Computed change in volume per atom, density of states near the Fermi level and distance to the site's neighbours of selected point defects in crystals that contain carbon

This table covers 14 point defects in crystals that contain carbon. For each of them it gives the change in volume per atom, density of states near the Fermi level and distance to the site's neighbours. The values come from PBEsol calculations run in GPAW 26.7.0.

```
crystal,crystal structure,defect,change in volume (%),DOS within 0.4 eV of the Fermi level (states/eV per atom),mean distance to neighbours (Å)
Si4Ge3C,R3m,"Co-doped, +3% biaxial strain in the (111) plane, cell of 32 atoms",-0.23,0.212,1.926
Si4GeC3,P-43m,25% P,-2.01,0.147,1.978
Si5Ge2C3,Cm,10% Ga,0.49,0.143,2.019
TiNbAlC,P-3m1,"W-doped, cell of 32 atoms",-0.69,0.358,2.091
NbSi3C4,P3m1,25% N,3.53,0.218,2.124
TiTaAlC,P-3m1,25% Nb,0.29,0.328,2.174
ZrTiC2,R-3m,"Hf-doped, cell of 28 atoms",1.62,0.166,2.258
WMoC2,Pmm2,6.25% P,2.48,0.178,2.299
Zr2Ta3C5,C2/m,16.7% Pb,3.94,0.283,2.391
Si3Ge2C,P3m1,"8.33% Ga, +2.25% biaxial strain in the (0001) plane",0.77,0.123,2.400
Si8Ge7C,Amm2,7.14% As,-0.21,0.083,2.409
TaNbC2,P-6,16.7% Pb,3.03,0.417,2.638
Ge7C,P3m1,3.57% Bi,2.85,0.161,2.650
Ge5C,I-4m2,"In-doped, cell of 30 atoms",4.75,0.142,2.666
```

- The largest change in volume per atom in the table belongs to In-doped Ge5C, with 4.75 %. The smallest belongs to Si4GeC3 with 25% P, with -2.01 %.
- Where the distance to the site's neighbours is larger, the change in volume per atom is mostly larger too.
- Si8Ge7C with 7.14% As does not fit this pattern when set beside NbSi3C4 with 25% N. Its distance to the site's neighbours is larger, 2.409 Å against 2.124 Å. Its change in volume per atom is smaller, -0.21 % against 3.53 %.
- A further counterexample is Ge7C with 3.57% Bi compared with Zr2Ta3C5 with 16.7% Pb. The distance to the site's neighbours of Ge7C with 3.57% Bi is 2.650 Å. The distance to the site's neighbours of Zr2Ta3C5 with 16.7% Pb is 2.391 Å. Even so, the change in volume per atom of Ge7C with 3.57% Bi is smaller: 2.85 % for Ge7C with 3.57% Bi against 3.94 % for Zr2Ta3C5 with 16.7% Pb.
- Zr2Ta3C5 with 16.7% Pb and Si8Ge7C with 7.14% As have nearly the same distance to the site's neighbours, 2.391 Å and 2.409 Å. Their changes in volume per atom differ clearly, 3.94 % against -0.21 %.
- Split the table into the 6 crystals that contain silicon and the others. The mean change in volume per atom is 0.39 % in the first group. It is 2.28 % in the second.